## Computed band gap, effective electron mass and formation energy across crystals of space group Fm-3m

What follows is a table of band gap, effective electron mass and formation energy for 8 crystals of space group Fm-3m, computed with PBEsol in GPAW 26.7.0. Mean atomic mass in the table comes from the formula, not from the calculations. Calculations like these do not show whether all of these crystals can actually be made, and some exist only on paper.

| crystal | mean atomic mass (u) | band gap (eV) | electron mass (mₑ) | formation energy (eV/atom) |
|---|---|---|---|---|
| Ag2SeBr6 | 86.0 | 0.7 | 0.24 | -0.0847 |
| Cs2ScInH6 | 43.2 | 1.0 | 0.80 | -0.1484 |
| K2LuAuI6 | 121.2 | 0.7 | 0.17 | -1.1977 |
| Ba2ZrPbO6 | 66.9 | 2.4 | 0.37 | -2.5918 |
| BaTi2SnO6 | 44.8 | 1.4 | 0.59 | -2.7207 |
| Ca6SnO8 | 32.5 | 3.3 | 0.41 | -2.8051 |
| Ca6ZrO8 | 30.6 | 4.0 | 0.72 | -3.1407 |
| Ca6HfO8 | 36.5 | 4.1 | 0.69 | -3.1494 |

The largest effective electron mass in the table belongs to Cs2ScInH6 at 0.80 mₑ, and the smallest to K2LuAuI6 at 0.17 mₑ. In general, a larger effective electron mass goes with a lower mean atomic mass in this table. Against the tendency, Cs2ScInH6 and Ca6SnO8 stand the other way round in mean atomic mass: Cs2ScInH6 has the larger effective electron mass (0.80 mₑ vs. 0.41 mₑ), but a mean atomic mass of 43.2 u, which is higher than 32.5 u.